## Results: volume per atom, effective electron mass and band gap of crystals of space group C2/c that contain sulfur

This page collects the volume per atom, effective electron mass and band gap of 8 crystals of space group C2/c that contain sulfur, as calculated with PBEsol in VASP. The column for mean atomic mass is derived from the formula alone and is not a calculated result.

| crystal | volume per atom (Å³) | electron mass (mₑ) | mean atomic mass (u) | band gap (eV) |
|---|---|---|---|---|
| Na3BS3 | 20.287 | 1.4 | 25.14 | 2.5 |
| ZnAg2C4S4N4 | 20.062 | 1.2 | 34.23 | 3.0 |
| K2Bi4S7 | 28.155 | 1.0 | 87.58 | 1.1 |
| Li2CS3 | 19.074 | 0.8 | 20.35 | 1.4 |
| InAuS3 | 21.466 | 0.5 | 81.59 | 0.4 |
| LaNbS4 | 22.594 | 0.4 | 60.01 | 0.3 |
| Pb2TeS5 | 24.753 | 0.3 | 87.79 | 0.4 |
| AlInS2 | 23.232 | 0.2 | 51.48 | 0.4 |

The mean atomic mass and the volume per atom go roughly together in this table, in that a higher mean atomic mass usually comes with a larger volume per atom. Comparing InAuS3 and AlInS2 shows an exception. The mean atomic mass is higher for InAuS3 (81.59 u) than for AlInS2 (51.48 u). The volume per atom, however, is smaller for InAuS3 (21.466 Å³) than for AlInS2 (23.232 Å³). Of all the entries, K2Bi4S7 comes out with the largest volume per atom (28.155 Å³) and Li2CS3 with the smallest volume per atom (19.074 Å³).